**Table of density, band gap and width of the top valence band for crystals that contain selenium**

Below are the density, band gap and width of the top valence band of 9 crystals that contain selenium. These were computed, not measured. We used r2SCAN+rVV10 as run in the unnamed plane-wave code.

| crystal | density (g/cm³) | band gap (eV) | top valence band width (eV) |
|---|---|---|---|
| GaSe (P6_3/mmc) | 5.0 | 1.47 | 2.3 |
| InSe (P-6m2) | 5.5 | 0.80 | 1.8 |
| InSe (P6_3/mmc) | 5.4 | 0.85 | 1.8 |
| GeSe (GeS type) | 5.3 | 1.03 | 1.7 |
| WSe2 (2H-MoS2 type) | 9.2 | 1.12 | 1.6 |
| SnSe (GeS type) | 6.0 | 0.89 | 1.5 |
| Bi2Te2Se (R-3m) | 7.6 | 0.51 | 1.4 |
| MoSe2 (2H-MoS2 type) | 6.8 | 0.98 | 1.4 |
| Bi2Se3 (tetradymite) | 7.5 | 0.60 | 1.2 |

The width of the top valence band ranged from 1.2 eV for Bi2Se3 to 2.3 eV for GaSe. A higher density generally went with a smaller width of the top valence band. This was a tendency, not a strict rule. Compare WSe2 with MoSe2. The density of WSe2 was 9.2 g/cm³, that of MoSe2 was 6.8 g/cm³. The width of the top valence band came to 1.6 eV and 1.4 eV. So the width of the top valence band of WSe2 was larger, against the tendency.